### Computed densities for a set of crystals that contain carbon

The densities in this table belong to 17 crystals that contain carbon and result from calculations with PBE in VASP. Note the difference in origin: the calculations give the other values, while the formula gives the mean atomic mass.

```
crystal,structure,mean atomic mass (u),density (g/cm³)
BeC,P-1,10.5,2.6
MgC,P4/mmm,18.2,2.8
Si2C3,R-3c,18.4,3.2
P2C3,R32,19.6,3.4
SiC,Pm,20.0,3.1
GeB2C3,P-3m1,21.7,3.9
Si3C,P6_3/mmc,24.1,3.2
PtH6C2,Fm-3m,25.0,7.5
YMgC2N2,C2/m,27.5,3.5
Ti2OsC6,Fm-3m,39.8,7.9
CaCu3C2,I4/mmm,42.5,4.2
PtC3,Cu3Au type,57.8,9.9
Y2C,R-3m,63.3,4.6
Sn3C2,P6/mmm,76.0,6.1
BeBi2C2,P-6m2,90.2,7.1
ZrTa2C2,I4/mmm,95.4,11.9
Hf3C2,P6_3/mmc,111.9,12.1
```

Sort the table by mean atomic mass, and the density mostly increases along with it. Compare CaCu3C2 and PtH6C2: the mean atomic mass is 42.5 u for CaCu3C2 and 25.0 u for PtH6C2, while the density is 4.2 g/cm³ and 7.5 g/cm³. So CaCu3C2 has the higher mean atomic mass but a lower density.

The larger volume per atom of CaCu3C2 explains why it is less dense than PtH6C2 despite its heavier atoms. Each atom of CaCu3C2 occupies 16.78 Å³, compared with 5.53 Å³ in PtH6C2. The trend also fails for Y2C and Ti2OsC6. Here Y2C reaches a higher mean atomic mass than Ti2OsC6 does (63.3 u and 39.8 u), while the density of Y2C is lower than that of Ti2OsC6 (4.6 g/cm³ and 7.9 g/cm³). Y2C carries the heavier atoms, yet Ti2OsC6 is the denser crystal. This follows from the space each atom takes: 23.03 Å³ in Y2C against 8.41 Å³ in Ti2OsC6. The mean density is 3.2 g/cm³ for the 3 crystals that contain silicon and 6.2 g/cm³ for the rest.